I ran PBE calculations in Quantum ESPRESSO for 14 point defects in crystals that contain nitrogen and collected their change in volume per atom and density of states near the Fermi level in the table below.

| crystal | crystal structure | defect | change in volume (%) | DOS within 0.4 eV of the Fermi level (states/eV per atom) |
|---|---|---|---|---|
| ZrHfCN | R3m | 25% Bi | 4.651 | 0.209 |
| Nb3W2C2N3 | P3m1 | 25% B | 0.883 | 0.256 |
| ZrHf6N7 | C2/m | 14.3% C | 1.080 | 0.282 |
| HfTiCN | P4/mmm | 12.5% Zr, +0.5% biaxial strain in the (001) plane | 0.117 | 0.287 |
| HfN | rock salt | C-doped, cell of 32 atoms | 0.465 | 0.298 |
| Hf2Nb3WN6 | P3m1 | 16.7% Ta | -0.012 | 0.317 |
| ZrN | I4/mmm | Hf-doped, −0.75% biaxial strain in the (001) plane, cell of 32 atoms | -0.111 | 0.317 |
| NbN | NiAs type | 25% Ti | -2.559 | 0.321 |
| Zr2AlN | P6_3/mmc | C-doped, cell of 32 atoms | 0.587 | 0.378 |
| TiN | rock salt | 6.25% S | 3.819 | 0.432 |
| Ti2NbN3 | P-3m1 | O-doped, cell of 24 atoms | 0.410 | 0.444 |
| TiMoN2 | P-6m2 | 25% C, +0.8% biaxial strain in the (0001) plane | 0.308 | 0.457 |
| Hf4N3 | I4/mmm | 25% Bi | 11.677 | 0.516 |
| WN | WC type | Mo-doped, cell of 36 atoms | -0.028 | 0.534 |

I get the highest density of states near the Fermi level for Mo-doped WN, at 0.534 states/eV per atom, and the lowest density of states near the Fermi level for ZrHfCN with 25% Bi, at 0.209 states/eV per atom. There is no clear tendency linking change in volume per atom and density of states near the Fermi level among these entries.